### Mean nearest-neighbour distance, effective electron mass and density of crystals that contain silicon

Calculated with PBEsol in VASP 6.6.1: mean nearest-neighbour distance, effective electron mass and density for 10 crystals that contain silicon. The mean atomic mass is fixed by the formula and is not a result of the runs.

```
crystal,mean nearest-neighbour distance (Å),mean atomic mass (u),electron mass (mₑ),density (g/cm³)
Si3GeO8 (Fmm2),1.62,23.7,0.62,2.13
ZrSi2GeO8 (C2),1.67,29.0,0.66,2.81
Si2SnS6 (C2),2.17,40.8,0.45,2.96
TiSi2C3 (Cmc2_1),1.90,23.3,0.53,3.50
Mg3SiGe2N6 (P31m),1.82,27.5,0.18,3.95
Si3Ge3N8 (Pm),1.76,29.6,0.38,4.32
SiGeSnN4 (P2_1/m),1.81,39.4,0.28,5.03
HfSi3Ge2N8 (C2),1.77,37.1,0.44,5.67
HfSi2N4 (Imma),1.87,41.5,0.35,6.92
SiGeSnPbO8 (P2),1.88,46.2,0.18,7.28
```

Crystals with a higher density mostly have a smaller effective electron mass, with some exceptions. Compare HfSi3Ge2N8 and Mg3SiGe2N6. HfSi3Ge2N8 has a higher density (5.67 g/cm³ vs 3.95 g/cm³), but its effective electron mass is larger: 0.44 mₑ vs 0.18 mₑ.

Some of these crystals exist only on paper, and calculations of this kind do not show which ones can be made.